## Crystals of two elements compared by minimum direct gaps

Using VASP with HSE06, minimum direct gaps were calculated for 6 crystals of two elements. The table gives the results. Structures used here were first relaxed at the r2SCAN level. The column for mean atomic mass is taken from the formula of each crystal.

| crystal | mean atomic mass (u) | minimum direct gap (eV) |
|---|---|---|
| La2O3 (R-3) | 65.16 | 5.2 |
| NaI (rock salt) | 74.95 | 4.7 |
| MgSe (rock salt) | 51.64 | 3.5 |
| BSb (wurtzite) | 66.28 | 2.0 |
| Si7Ge (Amm2) | 33.65 | 1.2 |
| Si3Ge (Fmm2) | 39.22 | 0.9 |

Between Si3Ge (0.9 eV) and La2O3 (5.2 eV) lies the whole spread of minimum direct gap in this table. The mean atomic mass mostly follows the minimum direct gap: the larger the one, the higher the other, with some exceptions. Not every pair fits. La2O3 has 5.2 eV for the minimum direct gap and NaI has 4.7 eV, but the mean atomic mass of La2O3 (65.16 u) is lower than that of NaI (74.95 u).